# Table of elastic constant C12 and effective electron mass for crystals that contain fluorine

The table lists the elastic constant C12 and effective electron mass of 7 crystals that contain fluorine, calculated with PBEsol in GPAW.

```
crystal   structure  C12 (GPa)  electron mass (mₑ)
CsLuF4         R-3m         49                 0.4
NaAgF2         R-3m         45                 0.5
H4NF         P6_3mc         33                 0.6
CsRbSnF6       P3m1         21                 0.7
CsKNiF6       F-43m         14                 3.6
Cs2PdF6       Fm-3m         12                 3.1
Cs2SnF6       Fm-3m         10                 0.7
```

Crystals with a higher elastic constant C12 mostly have a smaller effective electron mass. CsKNiF6 does not follow this tendency: its elastic constant C12 is higher than that of Cs2SnF6 (14 GPa compared with 10 GPa), yet its effective electron mass is larger (3.6 mₑ compared with 0.7 mₑ). Of the crystals listed, CsKNiF6 has the largest effective electron mass (3.6 mₑ) and CsLuF4 the smallest (0.4 mₑ).